### Density of states near the Fermi level and substitution energy for a set of bismuth-doped crystals that contain tin

The table below holds the density of states near the Fermi level and substitution energy for 7 bismuth-doped crystals that contain tin. All values are computed with PBEsol in GPAW.

| crystal | crystal structure | defect | DOS within 0.4 eV of the Fermi level (states/eV per atom) | substitution energy (eV) |
|---|---|---|---|---|
| Na3Sn | I4/mmm | Bi-doped, cell of 32 atoms | 0.4 | -0.67 |
| HfSnTe2S2 | Imma | Bi-doped, cell of 24 atoms | 0.2 | 0.87 |
| Nb3Sn | Pm-3n | Bi-doped, cell of 32 atoms | 1.1 | 0.71 |
| SiGe2Sn | R3m | Bi-doped, cell of 32 atoms | 0.2 | 0.83 |
| Ge2Sn3 | R-3m | Bi-doped, cell of 30 atoms | 0.2 | 0.17 |
| Ge3Sn | R3m | Bi-doped, cell of 28 atoms | 0.2 | 0.94 |
| SiSnC2 | R3m | Bi-doped, cell of 28 atoms | 0.1 | 1.92 |

I see a tendency for crystals with a higher density of states near the Fermi level to have a lower substitution energy, with some exceptions. This does not hold for Bi-doped Nb3Sn and Bi-doped Na3Sn: Bi-doped Nb3Sn has the higher density of states near the Fermi level of the two, 1.1 states/eV per atom against 0.4 states/eV per atom, and still the higher substitution energy, 0.71 eV against -0.67 eV. The substitution energy ranges from -0.67 eV for Bi-doped Na3Sn up to 1.92 eV for Bi-doped SiSnC2.

Defect energies in this data set refer to neutral defects, with atoms exchanged with the pure elements.